**Crystals that contain niobium and their volume per atom, minimum optical phonon frequency and maximum zone-centre phonon frequency without LO shift**

The table below lists the volume per atom, minimum optical phonon frequency and maximum zone-centre phonon frequency without LO shift of 9 crystals that contain niobium. All values were calculated with PET-OMat-S in UPET.

| crystal | volume per atom (Å³) | min. optical phonon at Γ (cm⁻¹) | max. phonon at Γ, no LO shift (cm⁻¹) |
|---|---|---|---|
| ZrNb2SiO8 (Pmm2) | 10.9 | −233.8 | 669.0 |
| Hf3Nb3CN5 (P4mm) | 11.5 | 37.3 | 580.5 |
| ZrNbN2 (P-3m1) | 11.9 | 134.3 | 445.2 |
| Ta2NbN3 (P3m1) | 13.3 | −35.4 | 665.5 |
| NbAlRhRu (P4mm) | 14.9 | 125.2 | 340.9 |
| Nb3P (I-42m) | 16.7 | −57.3 | 380.9 |
| NbAl12 (Im-3) | 17.4 | 125.0 | 316.2 |
| Nb4W3 (R3m) | 17.9 | 22.3 | 212.6 |
| LaNbCoAu (Amm2) | 21.2 | 69.4 | 178.4 |

- The volume per atom was largest for LaNbCoAu, at 21.2 Å³, and smallest for ZrNb2SiO8, at 10.9 Å³.
- The volume per atom and the maximum zone-centre phonon frequency without LO shift tended to move in opposite directions: where the volume per atom was larger, the maximum zone-centre phonon frequency without LO shift was usually lower.
- This did not hold for Ta2NbN3 and Hf3Nb3CN5. The volume per atom of Ta2NbN3, 13.3 Å³, exceeded that of Hf3Nb3CN5, 11.5 Å³, but the maximum zone-centre phonon frequency without LO shift of Ta2NbN3 was higher, at 665.5 cm⁻¹ against 580.5 cm⁻¹.
- Averaged over the 3 crystals that contain nitrogen, the volume per atom was 12.2 Å³, compared with 16.5 Å³ for the remaining crystals.

The phonon frequencies were listed in the table, with imaginary frequencies given as negative numbers. Any such frequency meant that the structure was not stable as given.